### Table of Fermi velocity and density of states near the Fermi level for crystals that contain titanium

Calculated values only: Fermi velocity and density of states near the Fermi level of 10 crystals that contain titanium, obtained with VASP 6.6.1 at the AM05 level. Relaxation of the structures was done separately, with r2SCAN, before the runs listed here. The mean atomic mass is not a calculated result. It follows directly from the formula.

\begin{tabular}{lrrrr}
\hline
crystal & structure & mean Fermi velocity (×10⁵ m/s) & DOS within 0.2 eV of the Fermi level (states/eV per atom) & mean atomic mass (u) \\
\hline
TiVSiC & R3m & 2.773 & 0.8 & 34.73 \\
TiCrSiC & R3m & 2.298 & 1.0 & 34.99 \\
ZrTiCN & R3m & 6.452 & 0.3 & 41.28 \\
TiNbN2 & P4/mmm & 7.455 & 0.5 & 42.20 \\
TiMoCN & R3m & 5.175 & 0.4 & 42.46 \\
TiMoSiC & R3m & 3.411 & 0.8 & 45.98 \\
TiNbC & R3m & 3.278 & 0.7 & 50.93 \\
HfTiCN & R3m & 6.457 & 0.3 & 63.09 \\
TiTaSiC & R3m & 4.366 & 0.6 & 67.23 \\
TiWSiC & R3m & 3.724 & 0.7 & 67.95 \\
\hline
\end{tabular}

Sorting by density of states near the Fermi level puts the crystals roughly, but not strictly, in order of falling Fermi velocity. Compare TiNbN2 with ZrTiCN. The density of states near the Fermi level of TiNbN2 is 0.5 states/eV per atom, that of ZrTiCN 0.3 states/eV per atom, and yet the Fermi velocity of TiNbN2 (7.455 ×10⁵ m/s) is higher than that of ZrTiCN (6.452 ×10⁵ m/s).